## Crystals of space group R3 that contain chlorine and their net spin moments per atom

We calculated the net spin moments per atom of 11 crystals of space group R3 that contain chlorine with LDA, using Quantum ESPRESSO. The results are given in the table. All structures were first relaxed with rev-vdW-DF2. The mean atomic mass is not a calculated result. It follows from the formula.

```
crystal	net moment per atom (μB)	mean atomic mass (u)
FeRuCl6	0.75	46
CrCoBr3Cl3	0.37	57
AgAuReCl6	0.33	78
CuAuReCl6	0.33	73
CrRuBr3Cl3	0.26	62
CrRuCl6	0.25	46
NiSnCl6	0.25	49
CrFeBr3Cl3	0.25	57
CrNiBr3Cl3	0.22	57
LiAuReCl6	0.00	67
MnCrBr3Cl3	0.00	57
```

For the 3 crystals that contain ruthenium, the mean net spin moment per atom is 0.42 μB, against 0.22 μB for the rest. Across the table, the mean atomic mass does not predict the net spin moment per atom in any clear way.